Results for single layers: effective electron mass and band gap

Each row gives effective electron mass and band gap for one of 12 single layers. The values come from GLLB-SC calculations in GPAW. The crystal structures were relaxed beforehand with r2SCAN.

```
crystal     electron mass (mₑ)  band gap (eV)
Ga8Te3SeS4                0.24          2.067
W3MoSe2S6                 0.35          2.236
ZrHf3Se5S3                0.39          1.500
HfBr2                     0.45          1.544
PtSnSe2S2                 0.50          1.558
HgI2                      0.50          3.235
Al8Te4Se3S                0.52          2.636
Al2TeS                    0.54          2.176
ZnSnS2                    0.60          2.992
HgBr2                     0.64          3.866
SbAsO4                    0.74          5.906
HgCl2                     0.76          4.511
```

Where the effective electron mass is larger, the band gap is mostly larger too. The tendency does not hold for PtSnSe2S2 and W3MoSe2S6. Here PtSnSe2S2 has the larger effective electron mass, 0.50 mₑ against 0.35 mₑ, but a smaller band gap, 1.558 eV against 2.236 eV. Another case is Al2TeS compared with HgI2. Al2TeS has the larger effective electron mass of the two, 0.54 mₑ, while HgI2 has 0.50 mₑ. However, the band gap of Al2TeS is 2.176 eV, which is smaller than the value for HgI2, 3.235 eV. The mean effective electron mass is 0.40 mₑ for crystals that contain selenium, of which there are 5. For the rest it is 0.60 mₑ. The effective electron mass ranges from 0.24 mₑ for Ga8Te3SeS4 to 0.76 mₑ for HgCl2.